Calculated values of the distance to the site's neighbours, change in volume per atom and substitution energy for 12 point defects in crystals that contain tin are summarized below. The calculations used MACE-MPA-0 as implemented in MACE.

```
crystal      crystal structure                      defect  mean distance to neighbours (Å)  change in volume (%)  substitution energy (eV)
Si2SnC3                     Cm  Al-doped, cell of 24 atoms                             2.04                 1.169                      0.06
SiGeSn2O8                   P2  In-doped, cell of 48 atoms                             2.11                 1.761                      1.56
Si5Sn3                    P3m1   B-doped, cell of 32 atoms                             2.27                -2.534                      0.81
Cu2ZnSnSe4               I-42m  Si-doped, cell of 32 atoms                             2.36                -2.152                      0.06
Cu2ZnSnS4                  I-4  Li-doped, cell of 32 atoms                             2.38                -0.232                     -0.68
Si2Ge3Sn                    Cm  In-doped, cell of 24 atoms                             2.59                 0.205                      0.27
GeSn                       R3m  Sb-doped, cell of 30 atoms                             2.75                 1.743                      0.04
ZnCuAgSnTe4                I-4  Au-doped, cell of 40 atoms                             2.75                 0.074                      0.76
SnP                  rock salt  Si-doped, cell of 32 atoms                             2.79                 0.256                      0.75
In4SnS8                    R3m  Sb-doped, cell of 26 atoms                             2.91                 1.628                      1.39
Ba3Hf2SnO9              P4/mmm  Rb-doped, cell of 30 atoms                             3.01                -0.075                      3.85
Sn3Te2Se                 P-3m1   S-doped, cell of 24 atoms                             3.03                 0.743                      0.08
```

Among these crystals, Rb-doped Ba3Hf2SnO9 has the highest substitution energy, 3.85 eV, and Li-doped Cu2ZnSnS4 the lowest, -0.68 eV. Within this table, the distance to the site's neighbours and the substitution energy show no clear relation. All defects considered here are neutral. Their energies refer to atoms exchanged with the pure elements.